Calculations with G0W0@PBE, performed in VASP 6.6.1, provide the band gaps of the 16 crystals of four elements shown below. The crystal structures were relaxed beforehand with r2SCAN. The chemical formula fixes the mean atomic mass, so this quantity requires no calculation.

| crystal | mean atomic mass (u) | band gap (eV) |
|---|---|---|
| SrTiPb2O6 (P4mm) | 64.59 | 1.29 |
| YScAl2O6 (P-3m1) | 28.38 | 5.79 |
| MgAlGaSe4 (I-4) | 62.41 | 3.61 |
| AlIn5As4P2 (Pmm2) | 80.23 | 0.71 |
| CaHfAl2O6 (P4/mmm) | 36.85 | 3.73 |
| GaAg2BiO4 (P-3m1) | 69.80 | 1.29 |
| Zr2HfSiO8 (Pm) | 43.08 | 4.55 |
| Sr2HfPbO6 (Fm-3m) | 65.69 | 3.70 |
| HfTiGe2O8 (C2/m) | 41.63 | 3.13 |
| YScIn2N4 (P4mm) | 52.44 | 1.35 |
| Ti2GeSnO8 (P3) | 34.59 | 5.99 |
| ScAgTeS (Pmm2) | 78.12 | 0.88 |
| BaSn2PbO6 (P4/mmm) | 67.79 | 2.36 |
| Sr2HfSnO6 (Fm-3m) | 56.84 | 5.67 |
| Ba2ZrHfO6 (Fm-3m) | 64.04 | 4.77 |
| ScZn2Se3F (P-6m2) | 61.66 | 1.94 |

A higher mean atomic mass tends to go with a smaller band gap, although the relation is not strict. Against this tendency, the band gap of Sr2HfPbO6 is larger than that of YScIn2N4, 3.70 eV as opposed to 1.35 eV, even though Sr2HfPbO6 has the higher mean atomic mass of the two (65.69 u as opposed to 52.44 u). At 5.99 eV, Ti2GeSnO8 has the largest band gap in the table, and AlIn5As4P2, at 0.71 eV, has the smallest.